**Values of formation energy and Young's modulus in crystals of space group P4/mmm**

The 8 crystals of space group P4/mmm in the table below were calculated with PBE in CP2K, and for each we give the formation energy and Young's modulus. Calculations of this kind do not tell us whether all of these crystals can be made, and some of them exist only on paper.

| crystal | formation energy (eV/atom) | Young's modulus (GPa) |
|---|---|---|
| Ti2InS4I | −0.77 | 36.12 |
| NbP4 | −0.28 | 183.56 |
| Al2NiRu | −0.68 | 254.21 |
| Y6SnPb | −0.35 | 60.42 |
| In2ICl | −0.72 | 15.72 |
| Ba2NbAlO6 | −2.86 | 248.62 |
| HfTiC2 | −0.94 | 443.33 |
| LaTi2S4I | −1.42 | 70.07 |

- The Young's modulus is highest for HfTiC2 (443.33 GPa) and lowest for In2ICl (15.72 GPa).
- Comparing the Young's modulus with the formation energy, no clear trend emerges across these crystals.
- Averaged over the 3 crystals that contain iodine, the Young's modulus is 40.64 GPa. For the remaining crystals it is 238.03 GPa.